Crystals that contain tin and their calculated volumes per atom

Calculations with PBE in CP2K have given us the volumes per atom of 16 crystals that contain tin, which are set out in the table below. No calculation stands behind the mean atomic mass, which we obtained from the formula of each crystal. These results leave open whether every one of the crystals can be produced, since some of them exist only as calculated structures.

| crystal | structure | mean atomic mass (u) | volume per atom (Å³) |
|---|---|---|---|
| SiSnC2 | Cm | 42.7 | 13.2 |
| SiSnC2 | P6_3mc | 42.7 | 13.4 |
| Hf2TiSnO8 | P3m1 | 54.3 | 28.4 |
| Ba2MnSnO6 | P-3m1 | 54.4 | 16.2 |
| Si5GeSn2 | R3m | 56.3 | 24.6 |
| Zn2Sn2C3 | R3m | 57.7 | 15.1 |
| RbKSn2O3 | R-3m | 58.6 | 24.3 |
| ZrSiSnC | Pmm2 | 62.5 | 18.9 |
| Hf3Sn3N8 | R-3m | 71.7 | 13.6 |
| Ge7Sn | Cm | 78.4 | 25.7 |
| Ge7Sn | Pmm2 | 78.4 | 25.5 |
| Si3GeSn4 | Pmm2 | 79.0 | 28.6 |
| SiGe3Sn2 | Cmc2_1 | 80.6 | 27.3 |
| NaSn2As2 | R-3m | 82.1 | 27.1 |
| Ge3Sn2Te5 | Cm | 109.3 | 31.0 |
| SnPbTeSe | P1 | 133.1 | 32.7 |

As the mean atomic mass becomes higher, the volume per atom generally becomes larger as well, though a few crystals may depart from this pattern. Against this trend, Hf3Sn3N8 combines a higher mean atomic mass than Hf2TiSnO8 (71.7 u versus 54.3 u) with a volume per atom that is smaller (13.6 Å³ versus 28.4 Å³). Among these crystals, SnPbTeSe has the largest volume per atom, at 32.7 Å³, while SiSnC2 (Cm) has the smallest, at 13.2 Å³.